# The Debye temperature, effective hole mass, bulk modulus and shear modulus of crystals that contain silicon, as calculated

Listed below are 13 crystals that contain silicon with their Debye temperature, effective hole mass, bulk modulus and shear modulus. All values were calculated with r2SCAN in the unnamed code.

```
crystal                elastic Debye temperature (K)  hole mass (mₑ)  bulk modulus (GPa)  shear modulus (GPa)
La2Si3N4O3 (P-42_1m)                          597.30             1.4              163.23                 89.3
Lu2Si3N4O3 (P-42_1m)                          580.97             1.5              174.41                102.0
ZrSi3O8 (P2/m)                                958.45             1.7              280.04                170.0
LuNbSiGeO8 (I-4m2)                            592.65             3.8              215.41                 97.3
MgSiN2 (I-42d)                                877.34             1.5              188.07                106.9
Si3GeO8 (P2/m)                               1059.50             1.3              295.74                202.5
Si9Ge2Sn (Fmm2)                               447.57             0.2               78.61                 46.2
Si4GeSn (P3m1)                                449.67             0.2               78.71                 55.3
TiSiC2 (P3m1)                                 724.03             0.7              192.27                 86.6
TiNiSi (half-Heusler)                         609.87             1.0              170.73                105.0
Si2Ge3Sn (Cmc2_1)                             389.49             0.1               73.52                 53.2
Si3SnO8 (P2/m)                                925.06             1.3              282.40                174.1
SiSn3C4 (P-43m)                               565.90             0.5              157.07                108.8
```

The Debye temperature and the shear modulus broadly rise together: the crystals with a higher Debye temperature mostly have a higher shear modulus. Against this tendency, TiSiC2 has a higher Debye temperature than SiSn3C4 (724.03 K against 565.90 K) and still a lower shear modulus (86.6 GPa against 108.8 GPa). The 6 crystals that contain oxygen have a mean shear modulus of 139.2 GPa, and the others one of 80.3 GPa. Of all crystals listed, Si3GeO8 has the highest shear modulus, at 202.5 GPa, and Si9Ge2Sn the lowest, at 46.2 GPa.